Computed maximum atomic spin moment, degree of spin polarisation near the Fermi level and density of states near the Fermi level of crystals that contain cobalt

VASP calculations with SCAN give the maximum atomic spin moment, degree of spin polarisation near the Fermi level and density of states near the Fermi level of the 9 crystals that contain cobalt listed here. Geometries come from an earlier relaxation with PBEsol. The column of mean atomic mass follows directly from each formula.

```json
[
  {"crystal": "MnCoSn", "structure": "P6_3/mmc", "max. spin moment of an atom (μB)": 3.602, "degree of spin polarisation (%)": 14.36, "mean atomic mass (u)": 77.53, "DOS within 0.2 eV of the Fermi level (states/eV per atom)": 0.41},
  {"crystal": "Mn2CoNi5", "structure": "Pmmm", "max. spin moment of an atom (μB)": 3.536, "degree of spin polarisation (%)": 25.00, "mean atomic mass (u)": 57.78, "DOS within 0.2 eV of the Fermi level (states/eV per atom)": 0.47},
  {"crystal": "Mn3Co3Sn2", "structure": "P4mm", "max. spin moment of an atom (μB)": 3.256, "degree of spin polarisation (%)": 45.45, "mean atomic mass (u)": 72.38, "DOS within 0.2 eV of the Fermi level (states/eV per atom)": 0.79},
  {"crystal": "FeCo4", "structure": "C2/m", "max. spin moment of an atom (μB)": 2.762, "degree of spin polarisation (%)": 57.28, "mean atomic mass (u)": 58.32, "DOS within 0.2 eV of the Fermi level (states/eV per atom)": 0.60},
  {"crystal": "KCoF3", "structure": "cubic perovskite", "max. spin moment of an atom (μB)": 2.760, "degree of spin polarisation (%)": 100.00, "mean atomic mass (u)": 31.01, "DOS within 0.2 eV of the Fermi level (states/eV per atom)": 0.92},
  {"crystal": "CoNiPt2", "structure": "R-3m", "max. spin moment of an atom (μB)": 2.044, "degree of spin polarisation (%)": 66.91, "mean atomic mass (u)": 126.95, "DOS within 0.2 eV of the Fermi level (states/eV per atom)": 0.98},
  {"crystal": "Co4Rh", "structure": "R-3m", "max. spin moment of an atom (μB)": 1.979, "degree of spin polarisation (%)": 63.52, "mean atomic mass (u)": 67.73, "DOS within 0.2 eV of the Fermi level (states/eV per atom)": 0.78},
  {"crystal": "Al4CoNi2Ag", "structure": "Pmmm", "max. spin moment of an atom (μB)": 1.143, "degree of spin polarisation (%)": 6.13, "mean atomic mass (u)": 49.01, "DOS within 0.2 eV of the Fermi level (states/eV per atom)": 0.33},
  {"crystal": "Co2SiGe", "structure": "P2_1/m", "max. spin moment of an atom (μB)": 0.620, "degree of spin polarisation (%)": 3.24, "mean atomic mass (u)": 54.65, "DOS within 0.2 eV of the Fermi level (states/eV per atom)": 0.26}
]
```

Extremes of degree of spin polarisation near the Fermi level: KCoF3 at 100.00 % and Co2SiGe at 3.24 %. A higher degree of spin polarisation near the Fermi level tends to go with a higher density of states near the Fermi level. Counter to this, the density of states near the Fermi level of FeCo4 (0.60 states/eV per atom) is lower than that of Mn3Co3Sn2 (0.79 states/eV per atom), although FeCo4 has the higher degree of spin polarisation near the Fermi level (57.28 % against 45.45 %).